Runs in MACE with MACE-MPA-0 gave the shear modulus, formation energy and Poisson's ratio of the 9 crystals of space group Pmn2_1 listed in the table. Mean atomic mass was not a result of the runs. It was worked out from each formula.

| crystal | shear modulus (GPa) | formation energy (eV/atom) | mean atomic mass (u) | Poisson's ratio |
|---|---|---|---|---|
| HfNiGe2 | 32.0 | -0.3665 | 95.61 | 0.3592 |
| Pt2SiGe | 53.8 | -0.5862 | 122.72 | 0.3574 |
| Pd2SiGe | 48.9 | -0.5006 | 78.39 | 0.3262 |
| CuAgSb2Se4 | 12.4 | -0.2098 | 91.35 | 0.3224 |
| Ni2SiGe | 63.5 | -0.4090 | 54.53 | 0.3119 |
| ZrSiSnC | 38.9 | -0.0052 | 62.51 | 0.3080 |
| Zr2Ni2SiGe | 80.4 | -0.8520 | 66.76 | 0.2782 |
| CdBi2O6 | 45.6 | -0.9587 | 69.60 | 0.2777 |
| Ga2PN | 36.1 | -0.2289 | 46.11 | 0.2645 |

The table showed a tendency for the Poisson's ratio to be higher in crystals whose mean atomic mass was higher. Against this tendency, the Poisson's ratio of CdBi2O6 (0.2777) was lower than that of Ni2SiGe (0.3119), even though CdBi2O6 had the higher mean atomic mass (69.60 u against 54.53 u).

Mean Poisson's ratio: 0.3266 for the 5 crystals that contain germanium, 0.2932 for the others. Series: Ni2SiGe 0.3119, Pd2SiGe 0.3262, Pt2SiGe 0.3574. Down the group, the Poisson's ratio rose at each step.